Point defects in crystals that contain zinc: distance to the site's neighbours and change in volume per atom

This table covers 17 point defects in crystals that contain zinc. Their distance to the site's neighbours and change in volume per atom were calculated with PBEsol using GPAW 26.7.0.

\begin{tabular}{lrrrr}
\hline
crystal & crystal structure & defect & mean distance to neighbours (Å) & change in volume (\%) \\
\hline
HfZn2 & cubic Laves & Mn-doped, cell of 24 atoms & 2.95 & -2.9 \\
ZnAl & WC type & Sn-doped, cell of 36 atoms & 2.90 & 2.0 \\
Li3Zn & Fm-3m & Bi-doped, cell of 32 atoms & 2.84 & 2.0 \\
ZnCdTe2 & P-4m2 & 25\% Bi & 2.75 & 1.0 \\
LiZn3 & P6\_3/mmc & Ga-doped, cell of 24 atoms & 2.73 & 1.3 \\
Zn4Te3Se & Amm2 & 25\% Ga & 2.70 & 4.7 \\
ZnCdTeSe & R3m & Ga-doped, cell of 28 atoms & 2.67 & 1.6 \\
ZnSnSb2 & I-42d & 25\% Al & 2.67 & -2.8 \\
Cu2ZnSnS4 & I-4 & Sb-doped, −1.6\% biaxial strain in the (001) plane, cell of 32 atoms & 2.63 & 2.2 \\
Cu2ZnSnSe4 & I-42m & Ag-doped, cell of 32 atoms & 2.56 & 1.5 \\
Zn2TeS & R3m & Sb-doped, cell of 28 atoms & 2.53 & -0.5 \\
VZn2BAs4 & I-4 & Si-doped, cell of 32 atoms & 2.35 & 2.5 \\
MnZn2NiTe4 & Pmm2 & 25\% P, +2\% biaxial strain in the (001) plane & 2.32 & -12.4 \\
ZnCdCu4Sn2S8 & P-42m & V-doped, cell of 32 atoms & 2.25 & -2.1 \\
MgZn3O4 & P3m1 & P-doped, cell of 32 atoms & 2.22 & 3.5 \\
Zn3Cd2S5 & R3m & B-doped, cell of 30 atoms & 1.99 & -1.8 \\
Mg2ZnO3 & P3m1 & 25\% Al & 1.92 & 0.6 \\
\hline
\end{tabular}

The distance to the site's neighbours gives little guide to the change in volume per atom here. Similar distance to the site's neighbours does not imply similar change in volume per atom: Zn4Te3Se with 25% Ga (2.70 Å, 4.7 %) and ZnSnSb2 with 25% Al (2.67 Å, −2.8 %) show this. Of the crystals listed, Mn-doped HfZn2 has the largest distance to the site's neighbours, 2.95 Å, and Mg2ZnO3 with 25% Al the smallest, 1.92 Å.